The calculations used rVV10 as implemented in the unnamed plane-wave code. They were carried out for 7 crystals that contain iron. The table gives the resulting density, mean nearest-neighbour distance and maximum atomic spin moment. Unlike the other columns, the mean atomic mass is fixed by the formula.

| crystal | density (g/cm³) | mean atomic mass (u) | mean nearest-neighbour distance (Å) | max. spin moment of an atom (μB) |
|---|---|---|---|---|
| FeBrCl (P3m1) | 4.120 | 57 | 2.5432 | 3.5 |
| MnFeCl4 (C2/m) | 3.165 | 42 | 2.5083 | 4.3 |
| FeI2 (C2/m) | 5.467 | 103 | 2.8320 | 3.3 |
| FeNi2Br5Cl (P3m1) | 4.771 | 68 | 2.5644 | 3.5 |
| Cd2FeBr5Cl (P3m1) | 4.852 | 80 | 2.7380 | 3.5 |
| FeClO (Pmmn) | 3.697 | 36 | 2.0585 | 3.1 |
| TiFeCl6 (R3) | 2.846 | 40 | 2.3912 | 3.5 |

Sorted by mean nearest-neighbour distance, the crystals stand in the same order as sorted by mean atomic mass. There is no exception. Sorted by mean nearest-neighbour distance, the table starts with FeClO at 2.0585 Å. It ends with FeI2 at 2.8320 Å.